Listed below are the band gap and lattice parameter c of 6 crystals of space group P6_222, as calculated with optB88-vdW in CP2K 2026.2.

| crystal | band gap (eV) | c (Å) |
|---|---|---|
| GeO2 | 2.988 | 5.9720 |
| TaGe2 | 0.000 | 6.8237 |
| CrSi2 | 0.414 | 6.3719 |
| NbGe2 | 0.000 | 6.8713 |
| TiO2 | 3.336 | 6.3126 |
| SiO2 | 6.299 | 5.5778 |

The largest lattice parameter c in the table is found for NbGe2 (6.8713 Å), and the smallest lattice parameter c for SiO2 (5.5778 Å). An inverse relation between lattice parameter c and band gap is seen: the crystals with a larger lattice parameter c mostly show a smaller band gap. The tendency does not hold for TiO2 and GeO2. With a lattice parameter c of 6.3126 Å, TiO2 exceeds GeO2 (5.9720 Å), but its band gap, 3.336 eV, is larger than that of GeO2, 2.988 eV.